Point defects in crystals that contain tantalum: change in volume per atom and distance to the site's neighbours

Below you'll find 10 point defects in crystals that contain tantalum with their change in volume per atom and distance to the site's neighbours. These are calculated values. The method was EAM, run in LAMMPS.

| crystal | crystal structure | defect | change in volume (%) | mean distance to neighbours (Å) |
|---|---|---|---|---|
| Ta2Al5Ag | P4/mmm | Pt-doped, cell of 32 atoms | 2.66 | 2.970 |
| Ta2Ni | I4/mcm | 12.5% Co | 0.24 | 2.596 |
| TaW3Mo2 | Cm | 25% Zr | 0.65 | 2.782 |
| TaNi5 | F-43m | Cu-doped, cell of 24 atoms | 0.40 | 2.769 |
| TaW | Cmmm | Zr-doped, cell of 32 atoms | 0.57 | 2.836 |
| TaCo3 | Cu3Au type | 12.5% W | -0.11 | 2.591 |
| Ta | bcc | Zr-doped, cell of 32 atoms | 0.70 | 2.909 |
| Ta2Co | I4/mcm | 25% Fe, −1% biaxial strain in the (001) plane | -0.08 | 2.594 |
| Ta3WMo2 | Amm2 | 25% Ag | 1.53 | 2.998 |
| TaMo4 | I4/m | Zr-doped, cell of 25 atoms | 0.57 | 2.779 |

For change in volume per atom, Pt-doped Ta2Al5Ag is at the top with 2.66 %. TaCo3 with 12.5% W is at the bottom with -0.11 %. Crystals with a larger change in volume per atom mostly have a larger distance to the site's neighbours as well. It is a tendency, not a strict rule. Pt-doped Ta2Al5Ag and Ta3WMo2 with 25% Ag go against this. Pt-doped Ta2Al5Ag has the larger change in volume per atom, 2.66 % against 1.53 %. Yet its distance to the site's neighbours is smaller, 2.970 Å against 2.998 Å.